Below are 7 crystals of the Cu3Au type with their lattice parameter a and entropy at 298 K. The values come from calculations with PBEsol, run in VASP 6.6.1.

```
crystal	a (Å)	entropy at 298 K (J/(K·mol of atoms))
Ag3Pb	4.2512	50.38
Hf3Ti	4.3275	45.14
Ag3Rh	3.9814	38.54
CuPt3	3.8417	37.61
Al3In	4.2092	37.26
TaRh3	3.8463	31.80
VZn3	3.7654	30.72
```

The entropy at 298 K ranges from 30.72 J/(K·mol of atoms) for VZn3 to 50.38 J/(K·mol of atoms) for Ag3Pb. The entropy at 298 K and the lattice parameter a tend to rise together. A higher entropy at 298 K mostly goes with a larger lattice parameter a. Ag3Pb is an exception. Its entropy at 298 K is higher than that of Hf3Ti (50.38 J/(K·mol of atoms) against 45.14 J/(K·mol of atoms)). But its lattice parameter a is smaller: 4.2512 Å against 4.3275 Å.